Crystals that contain arsenic: effective hole mass and band gap

The table lists the effective hole mass and band gap of 11 crystals that contain arsenic, calculated with TPSS in VASP. These calculations use structures previously relaxed with PBE. The mean atomic mass follows directly from each formula.

| crystal | hole mass (mₑ) | mean atomic mass (u) | band gap (eV) |
|---|---|---|---|
| Li2TaAsO6 (R3) | 2.3 | 36.57 | 2.83 |
| PbSbAsO6 (P312) | 0.7 | 55.54 | 2.04 |
| Al2GaAs2P (Imm2) | 0.2 | 50.75 | 1.58 |
| Al2AsP (R3m) | 0.3 | 39.96 | 1.48 |
| AlGa3As2P2 (R3m) | 0.2 | 55.99 | 1.11 |
| Al2Ga3As4P (R3m) | 0.2 | 59.38 | 1.02 |
| K4Na4SiGe3As8 (C2) | 1.5 | 54.69 | 0.86 |
| Al5Sb3As2 (R3m) | 0.2 | 65.00 | 0.70 |
| B5Sb3As2 (R3m) | 0.2 | 56.92 | 0.62 |
| AlIn3As2P2 (R3m) | 0.1 | 72.90 | 0.47 |
| AlGaInAs3 (Imm2) | 0.1 | 72.72 | 0.44 |

The band gap is largest for Li2TaAsO6 and smallest for AlGaInAs3, at 2.83 eV and 0.44 eV. A larger band gap tends to go with a lower mean atomic mass. Compare PbSbAsO6 with Al2AsP: band gap 2.04 eV against 1.48 eV, mean atomic mass 55.54 u against 39.96 u. The band gap of PbSbAsO6 is larger, and still its mean atomic mass is higher. AlGa3As2P2 and K4Na4SiGe3As8 also run against the tendency, since the band gap is larger for AlGa3As2P2 (1.11 eV against 0.86 eV) but the mean atomic mass of AlGa3As2P2 (55.99 u) is higher than that of K4Na4SiGe3As8 (54.69 u).